Crystals that contain sulfur: maximum zone-centre phonon frequency without LO shift, minimum direct gap, density and volume per atom

We look at 6 crystals that contain sulfur. Their maximum zone-centre phonon frequency without LO shift, minimum direct gap, density and volume per atom were calculated with PBE+D3(BJ). The code was GPAW.

| crystal | structure | max. phonon at Γ, no LO shift (cm⁻¹) | minimum direct gap (eV) | density (g/cm³) | volume per atom (Å³) |
|---|---|---|---|---|---|
| GaS | P6_3/mmc | 369 | 1.59 | 3.884 | 21.8 |
| ZnS | zinc blende | 282 | 2.18 | 4.172 | 19.4 |
| W2TeS3 | Pmc2_1 | 413 | 1.22 | 8.536 | 19.2 |
| Al2SeS | P2_1/m | 473 | 1.70 | 2.973 | 23.0 |
| HfSeS | P2/m | 313 | 0.65 | 6.985 | 22.9 |
| Ga4SeS3 | P3m1 | 359 | 1.34 | 4.196 | 22.5 |

Density and minimum direct gap tend to move in opposite directions. Where the density is higher, the minimum direct gap is usually smaller. ZnS and GaS are one exception. The density of ZnS is higher (4.172 g/cm³ against 3.884 g/cm³). But its minimum direct gap is larger (2.18 eV against 1.59 eV). ZnS and Ga4SeS3 have nearly the same density: 4.172 g/cm³ and 4.196 g/cm³. Their minimum direct gap differs clearly: 2.18 eV against 1.34 eV.